### Density of states near the Fermi level and Fermi velocity of crystals that contain indium

Calculations with LDA (VWN) in FLEUR gave the density of states near the Fermi level and Fermi velocity of 12 crystals that contain indium shown in the table. Crystal structures were relaxed with PBE before these calculations. Unlike the other columns, mean atomic mass does not come from the calculations but from the formula.

| crystal | structure | mean atomic mass (u) | DOS within 0.2 eV of the Fermi level (states/eV per atom) | mean Fermi velocity (×10⁵ m/s) |
|---|---|---|---|---|
| InAlSb2 | Cm | 96.33 | 0.444 | 8.140 |
| YInAu2 | Heusler | 149.42 | 0.428 | 8.359 |
| InAu2Sn | F-43m | 156.87 | 0.480 | 11.169 |
| LiIn | Fd-3m | 60.88 | 0.208 | 6.417 |
| InTe | rock salt | 121.21 | 0.496 | 9.431 |
| InTl | R-3m | 159.60 | 0.509 | 11.230 |
| In2CoNi | P4/mmm | 86.82 | 0.688 | 3.906 |
| CuInS2 | C2/m | 60.62 | 0.315 | 4.086 |
| LuInAu2 | Heusler | 170.93 | 0.422 | 9.036 |
| AlInNi2 | P4/mmm | 64.80 | 0.445 | 7.011 |
| InBSb2 | R3m | 92.29 | 0.211 | 4.624 |
| ScInSn | half-Heusler | 92.83 | 1.058 | 3.923 |

The highest Fermi velocity in the table is that of InTl (11.230 ×10⁵ m/s), the lowest that of In2CoNi (3.906 ×10⁵ m/s). A higher mean atomic mass mostly goes with a higher Fermi velocity.

The tendency does not hold for ScInSn compared with LiIn. Although ScInSn has the higher mean atomic mass (92.83 u, against 60.88 u for LiIn), its Fermi velocity of 3.923 ×10⁵ m/s is lower than the 6.417 ×10⁵ m/s of LiIn. The 3 crystals that contain gold have a mean Fermi velocity of 9.521 ×10⁵ m/s. For the others, the mean is 6.530 ×10⁵ m/s.